Maximum atomic spin moments across crystals that contain oxygen

We calculated the maximum atomic spin moments for 9 crystals that contain oxygen, using PBE+rVV10L+U in VASP 6.6.1, and collected the results in the table that follows. Before any of this, the structures had been relaxed with a different method, PBEsol. The mean atomic mass isn't a result of the calculations. It follows directly from the formula.

| crystal | structure | mean atomic mass (u) | max. spin moment of an atom (μB) |
|---|---|---|---|
| FeSbO3 | P4mm | 45.1 | 4.190 |
| MnNiO3 | R-3 | 32.3 | 2.993 |
| Cr2CuAgO4 | C2/m | 42.4 | 2.918 |
| TaCrO4 | I4_1md | 49.5 | 2.876 |
| TaNbCr2O8 | Imm2 | 42.2 | 2.868 |
| NbCrO4 | I4_1md | 34.8 | 2.857 |
| NiO | R-3m | 37.3 | 1.739 |
| VPb2BiO6 | P4/mmm | 77.0 | 1.033 |
| TiSbO3 | P4mm | 43.5 | 0.763 |

If you run down the column, FeSbO3 has the largest maximum atomic spin moment at 4.190 μB, and TiSbO3 has the smallest at 0.763 μB. If you try to line up the maximum atomic spin moments against the mean atomic masses, no clear pattern comes out for these crystals.